# Elastic constant C11, volume per atom and elastic constant C12: results for crystals that contain lithium

This table covers 6 crystals that contain lithium. Listed are elastic constant C11, volume per atom and elastic constant C12, calculated at the RPBE level with SIESTA 5.4.2.

```
crystal     structure  C11 (GPa)  volume per atom (Å³)  C12 (GPa)
LiLa2Rh2       P4/mbm         68                  23.9         54
CaLiZn2         F-43m         65                  19.0         46
NaLiHg          P-6m2         41                  23.5         18
Ba6NaLiN2       P-6m2         25                  41.5         16
Cs2LiLaCl6      Fm-3m         27                  33.5         15
Li3GaIn           R3m         81                  18.1         12
```

The highest elastic constant C12 in the table belongs to LiLa2Rh2 at 54 GPa, the lowest to Li3GaIn at 12 GPa. The data show no consistent pattern between elastic constant C12 and volume per atom.